## Films with (110) faces: work function and maximum atomic spin moment

Listed below are 10 films with (110) faces with their work function and maximum atomic spin moment, all calculated in VASP with r2SCAN+rVV10. The geometries used here had been relaxed with PBEsol.

| crystal | crystal structure | film | work function (eV) | max. spin moment of an atom (μB) |
|---|---|---|---|---|
| TiNi2W(110) | P4/mmm | 3.7 Å | 4.166 | 0.0 |
| AlCoCuW(110) | P4mm | 3.9 Å | 4.479 | 1.4 |
| FeNi(110) | P4/mmm | 7.0 Å | 4.681 | 3.1 |
| MnCdCoSi(110) | P4mm | 5.8 Å | 4.571 | 3.7 |
| MnCo2Sb(110) | Heusler | 8.4 Å | 4.468 | 3.9 |
| MnFeNi(110) | I4mm | 5.2 Å | 4.420 | 4.0 |
| MnNi2Sn(110) | Heusler | 6.3 Å | 4.653 | 4.0 |
| MnNi2Sb(110) | Heusler | 6.3 Å | 4.600 | 4.1 |
| MnRh(110) | CsCl type | 12.7 Å | 4.516 | 4.1 |
| GdC2(110) | I4/mmm | 10.4 Å | 2.576 | 6.8 |

Across these crystals, the work function gives no clear guide to the maximum atomic spin moment. Of the crystals listed, GdC2(110) has the largest maximum atomic spin moment, at 6.8 μB, and TiNi2W(110) the smallest, at 0.0 μB.